### Volume per atom, density of states near the Fermi level and formation energy results for crystals of space group P-3m1

This record gives calculated volume per atom, density of states near the Fermi level and formation energy for 13 crystals of space group P-3m1. The calculations were run in VASP with r2SCAN+rVV10. The mean atomic mass listed was obtained from the formula of each crystal.

| crystal | volume per atom (Å³) | DOS within 0.2 eV of the Fermi level (states/eV per atom) | mean atomic mass (u) | formation energy (eV/atom) |
|---|---|---|---|---|
| PtWS4 | 18.810 | 0.18 | 85 | −0.54 |
| Ga2Pb2Te5 | 30.145 | 0.20 | 132 | −0.27 |
| WSnSe2S2 | 21.946 | 0.24 | 87 | −0.41 |
| AlBP2 | 13.770 | 0.26 | 25 | 0.11 |
| TiMoN2 | 9.780 | 0.32 | 43 | −1.21 |
| Ga2Ge2Te5 | 26.875 | 0.32 | 103 | −0.13 |
| TiTaS4 | 19.314 | 0.35 | 60 | −1.41 |
| TaSnSe4 | 24.287 | 0.35 | 103 | −0.64 |
| NbSnSe2S2 | 22.545 | 0.36 | 72 | −0.76 |
| SnTeSe | 29.010 | 0.43 | 108 | −0.13 |
| PtIrO4 | 11.466 | 0.43 | 75 | −0.65 |
| Ga2Fe2Te5 | 27.422 | 0.68 | 99 | −0.12 |
| ReSeS | 18.898 | 0.79 | 99 | −0.26 |

Of all entries, Ga2Pb2Te5 had the largest volume per atom (30.145 Å³) and TiMoN2 the smallest (9.780 Å³). In most cases, the crystals with the larger volume per atom also showed the higher mean atomic mass. Against the tendency, NbSnSe2S2 shows a larger volume per atom than ReSeS (22.545 Å³ vs. 18.898 Å³), while its mean atomic mass is lower (72 u vs. 99 u). Another departure from the tendency was recorded for TiTaS4 against PtWS4. Although TiTaS4 had the larger volume per atom of the two (19.314 Å³ versus 18.810 Å³), its mean atomic mass was lower than that of PtWS4 (60 u versus 85 u). Of the entries, 4 contain tellurium. Their mean volume per atom was 28.363 Å³, against 17.868 Å³ for the others.